The Drude plasma energy and Young's modulus of crystals that contain rhodium

For this comparison I took 10 crystals that contain rhodium and calculated their Drude plasma energy and Young's modulus with PBEsol, using the unnamed plane-wave code.

```
crystal    structure  Drude plasma energy (eV)  Young's modulus (GPa)
Ti2CuRh         P4mm                      3.61                    170
Al3NiRhRu       P4mm                      4.37                    285
Rh2B            Pnnm                      4.60                    186
Al3CoNiRh       P4mm                      4.60                    245
NbGaRhRu        P4mm                      4.77                    210
NbAlCoRh        P4mm                      5.35                    269
Al3NiPtRh       P4mm                      5.41                    180
Al3NiCuRh       Amm2                      5.60                    153
Cu2AgRh       P4/mmm                      5.74                    120
NbAlRh2       P4/mmm                      6.31                    293
```

The Drude plasma energies range from 3.61 eV for Ti2CuRh up to 6.31 eV for NbAlRh2. There is no obvious pattern connecting the Young's modulus with the Drude plasma energy in this set.